The table lists 10 crystals that contain indium with their density and maximum zone-centre phonon frequency without LO shift. All values were calculated with PBE in the unnamed plane-wave code.

\begin{tabular}{lrrr}
\hline
crystal & structure & density (g/cm³) & max. phonon at Γ, no LO shift (cm⁻¹) \\
\hline
AlIn4Sb3As2 & R3m & 5.129 & 303 \\
La4InSi4Sn & P4/m & 5.855 & 369 \\
GaIn4As2P3 & I-4m2 & 4.835 & 315 \\
ScGa2InN4 & Pm & 5.490 & 628 \\
AlIn2SbAs2 & Imm2 & 4.935 & 318 \\
GaIn2Sb2P & Cm & 5.178 & 316 \\
GaInSbP & P3m1 & 4.941 & 294 \\
GaIn3Sb4 & Cm & 5.368 & 185 \\
Al2InAsP2 & P3m1 & 3.598 & 419 \\
La5In3 & P6\_3/mcm & 6.310 & 116 \\
\hline
\end{tabular}

The density says little about the maximum zone-centre phonon frequency without LO shift here. The two do not follow each other in any clear way. The density ranges from 3.598 g/cm³ for Al2InAsP2 to 6.310 g/cm³ for La5In3.